The following table gives calculated values for the band gap and mean nearest-neighbour distance of 13 sheets that contain germanium. All values come from PBE calculations performed in the unnamed code.

| crystal | band gap (eV) | mean nearest-neighbour distance (Å) |
|---|---|---|
| Ge4TeSe4S3 | 0.000 | 2.50 |
| Ge3SnSe2S2 | 1.333 | 2.50 |
| Ge4Se7S | 0.000 | 2.54 |
| GaGe2SbS5 | 0.684 | 2.62 |
| GeSnSe2 | 1.073 | 2.62 |
| GeBiSbS4 | 0.000 | 2.69 |
| HfVSiGeTe8 | 0.386 | 2.69 |
| YGe2SbS5 | 0.897 | 2.69 |
| GeSnTeSe | 0.914 | 2.70 |
| Ge2Sn2Te3Se | 0.893 | 2.74 |
| GeSnTe2 | 0.876 | 2.82 |
| GaGeSbTe4 | 0.000 | 2.89 |
| InGeSbTe4 | 0.000 | 2.95 |

The band gap and the mean nearest-neighbour distance show no evident connection across these crystals. A mean band gap of 1.018 eV is found for the 5 entries that contain tin, against 0.246 eV for the rest of the table.